### Selenium-doped crystals: calculated maximum gap near the Fermi level and substitution energy

The maximum gap near the Fermi level and substitution energy given below for 11 selenium-doped crystals come from calculations with r2SCAN in VASP.

| crystal | crystal structure | defect | max. gap near the Fermi level (eV) | substitution energy (eV) |
|---|---|---|---|---|
| CdCu2SiTe4 | I-42m | Se-doped, cell of 32 atoms | 0.7 | −0.350 |
| Cu2HgSiTe4 | I-42m | Se-doped, cell of 32 atoms | 0.2 | −0.289 |
| HgCdTe2 | P-4m2 | Se-doped, cell of 32 atoms | 0.2 | −0.168 |
| SnS | Pnma | Se-doped, cell of 32 atoms | 1.2 | 0.108 |
| SrS | rock salt | Se-doped, cell of 54 atoms | 2.9 | 0.248 |
| ScIn3S6 | R3 | Se-doped, cell of 30 atoms | 1.8 | 0.292 |
| MgGeAs2 | I-42d | Se-doped, cell of 32 atoms | 0.5 | 1.983 |
| CdSiP2 | I-42d | Se-doped, cell of 40 atoms | 1.4 | 2.301 |
| GeO2 | P4_2/mnm | Se-doped, cell of 48 atoms | 2.1 | 5.334 |
| ZnAl2O4 | spinel | Se-doped, cell of 28 atoms | 2.9 | 6.664 |
| SiO2 | C2/c | Se-doped, cell of 24 atoms | 4.2 | 9.047 |

The maximum gap near the Fermi level and the substitution energy broadly rise together: a larger maximum gap near the Fermi level usually comes with a higher substitution energy. A counterexample is Se-doped SrS, whose maximum gap near the Fermi level (2.9 eV) is larger than that of Se-doped CdSiP2 (1.4 eV) but whose substitution energy (0.248 eV) is lower than the value for Se-doped CdSiP2 (2.301 eV). The defect energies refer to neutral defects, with atoms exchanged with the pure elements.